Surface energy, ionisation energy and band gap computed for films that contain sulfur

This entry recorded the surface energy, ionisation energy and band gap of 13 films that contain sulfur. All values were calculated at the PBEsol level with the unnamed plane-wave code.

```
crystal          crystal structure    film  surface energy (J/m²)  ionisation energy (eV)  band gap (eV)
GeSn4Te2S3(010)                R3m   4.2 Å                  0.205                    4.83          1.121
Ge3TeSeS(11-20)               P3m1   4.0 Å                  0.253                    4.98          1.030
CdHg4S5(11-20)                 R3m   8.3 Å                  0.264                    5.61          0.850
SrSnS2(010)                 P2_1/c  11.7 Å                  0.291                    3.82          1.382
SrS3(010)                     Aea2  12.1 Å                  0.299                    4.88          1.167
CdSO4(100)                  Pmn2_1  16.3 Å                  0.388                    7.65          2.969
ZnS(11-20)                  P6_3mc   3.8 Å                  0.417                    6.20          3.029
Mg2ZnCd2S5(100)               Imm2   4.0 Å                  0.446                    6.15          2.554
Pb5Te2Se2S(010)                R3m   6.6 Å                  0.485                    4.58          0.508
NaBiS2(11-20)                 R-3m   6.1 Å                  0.697                    4.52          0.508
GaAg2BS4(100)                  I-4  13.7 Å                  0.722                    5.71          0.954
TaAgS3(110)                   Cmcm   6.5 Å                  0.851                    5.43          0.363
CaS(110)                 rock salt  10.0 Å                  1.028                    4.32          1.867
```

The highest surface energy was calculated for CaS(110), at 1.028 J/m², and the lowest surface energy for GeSn4Te2S3(010), at 0.205 J/m². The band gap and the surface energy showed no evident connection among these crystals. Averaged over the 3 crystals that contain tellurium, the surface energy was 0.314 J/m², and over the rest 0.540 J/m².